Values of mean nearest-neighbour distance and electron affinity for 13 films with (010) faces. They were calculated in SIESTA with LDA.

| crystal | crystal structure | film | mean nearest-neighbour distance (Å) | electron affinity (eV) |
|---|---|---|---|---|
| TaVO5(010) | P2_1/m | 5.6 Å | 1.7649 | 5.089 |
| ZrHf3O8(010) | Cmmm | 10.4 Å | 1.9999 | 4.394 |
| ZrO2(010) | – | 8 Å, Zr at the surface | 2.0095 | 1.383 |
| MgZnO2(010) | Cm | 8.2 Å | 1.9105 | 3.548 |
| HfO2(010) | P2_1/c | 7.8 Å | 1.9894 | 1.558 |
| SnS(010) | Pnma | 6.0 Å | 2.5205 | 4.286 |
| ZrHfO4(010) | Pc | 5.0 Å | 1.9907 | 3.937 |
| Zr2TiO6(010) | – | 8 Å, Ti at the surface | 1.9431 | 2.772 |
| Zn2CdHg3Te6(010) | Cm | 6.7 Å | 2.6536 | 3.521 |
| Ga3AsP2(010) | Imm2 | 5.8 Å | 2.3599 | 5.130 |
| Cd2SnO4(010) | Pbam | 5.0 Å | 2.0886 | 5.032 |
| SrW2O6(010) | C2/m | 13.2 Å | 1.9289 | 4.730 |
| Pb2TeSe(010) | – | 8 Å, Se at the surface | 3.0134 | 4.591 |

For mean nearest-neighbour distance, the top value is 3.0134 Å, for Pb2TeSe(010). The bottom value is 1.7649 Å, for TaVO5(010). In this table, electron affinity and mean nearest-neighbour distance show no clear relation. Similar electron affinity does not mean similar mean nearest-neighbour distance here. MgZnO2(010) and Zn2CdHg3Te6(010) have 3.548 eV and 3.521 eV, but 1.9105 Å and 2.6536 Å.